### The Poisson's ratio, elastic constant C44, density and lattice parameter a of crystals with the rock-salt structure that contain oxygen from calculation

Below are the Poisson's ratio, elastic constant C44, density and lattice parameter a of 15 crystals with the rock-salt structure that contain oxygen, all calculated with PBEsol using GPAW 26.7.0.

```
crystal  Poisson's ratio  C44 (GPa)  density (g/cm³)   a (Å)
BeO                0.231     297.00            3.447  3.6393
NiO                0.375      48.60            7.108  4.1173
CuO                0.401      47.94            7.189  4.1887
MgO                0.187     143.65            3.567  4.2179
ZnO                0.332      84.58            6.962  4.2652
MnO                0.368      58.95            5.674  4.3628
CdO                0.352      46.70            8.287  4.6864
CaO                0.219      76.81            3.414  4.7784
HgO                0.456      22.63           12.649  4.8451
CeO                0.277      59.86            8.704  4.9205
SnO                0.398      14.50            7.032  5.0298
LaO                0.286      53.25            7.764  5.0983
SrO                0.238      54.46            5.089  5.1331
PbO                0.331      28.54           10.686  5.1768
BaO                0.279      35.56            6.060  5.5183
```

The elastic constant C44 and the Poisson's ratio tend to move in opposite directions in this set. An exception to this is MnO. Its elastic constant C44 (58.95 GPa) is higher than that of BaO (35.56 GPa), yet its Poisson's ratio (0.368) is higher than the 0.279 of BaO. In this set, HgO has the highest Poisson's ratio and MgO the lowest Poisson's ratio, with values of 0.456 and 0.187.